The lattice parameter a and maximum zone-centre phonon frequency without LO shift in this table came from PBEsol calculations run in CP2K 2026.2, one for each of the 12 crystals of the Cu3Au type.

| crystal | a (Å) | max. phonon at Γ, no LO shift (cm⁻¹) |
|---|---|---|
| GaNi3 | 3.5306 | 286.5 |
| TiNi3 | 3.5564 | 283.1 |
| GaPt3 | 3.8982 | 202.4 |
| CuAu3 | 3.9726 | 174.1 |
| Pt3Sn | 4.0397 | 176.3 |
| LuGa3 | 4.1439 | 179.3 |
| Ag3Sn | 4.2127 | 150.2 |
| YGa3 | 4.2186 | 193.0 |
| YSn3 | 4.7178 | 145.1 |
| BaSn3 | 4.9609 | 134.2 |
| CaPb3 | 4.9776 | 147.0 |
| La3Sn | 5.0243 | 115.4 |

There was a rough trend the other way round: a higher maximum zone-centre phonon frequency without LO shift tended to come with a smaller lattice parameter a. One exception was YGa3 against CuAu3. YGa3 had the higher maximum zone-centre phonon frequency without LO shift (193.0 cm⁻¹ against 174.1 cm⁻¹), yet its lattice parameter a was larger, 4.2186 Å against 3.9726 Å. Looking down the maximum zone-centre phonon frequency without LO shift column, GaNi3 came out on top with 286.5 cm⁻¹, while La3Sn was at the other end with 115.4 cm⁻¹.